Calculated values of the lattice parameter c and minimum optical phonon frequency follow for 6 crystals of space group P4_12_12. The method is PBEsol, and the program is the unnamed code.

| crystal | c (Å) | min. optical phonon at Γ (cm⁻¹) |
|---|---|---|
| KAlO2 | 7.700 | -44.29 |
| SiO2 | 7.018 | 36.37 |
| NaAlO2 | 7.051 | 58.59 |
| GeO2 | 7.190 | 69.49 |
| LiAlO2 | 6.258 | 119.72 |
| CO2 | 5.581 | 158.31 |

Crystals with a larger lattice parameter c mostly have a lower minimum optical phonon frequency. Compare GeO2 with SiO2: the lattice parameter c is 7.190 Å and 7.018 Å, so GeO2 has the larger lattice parameter c. The minimum optical phonon frequency of GeO2 (69.49 cm⁻¹) is nevertheless higher than that of SiO2 (36.37 cm⁻¹).

A negative entry in the phonon table denotes an imaginary frequency. Its presence shows that the structure is not stable in this form.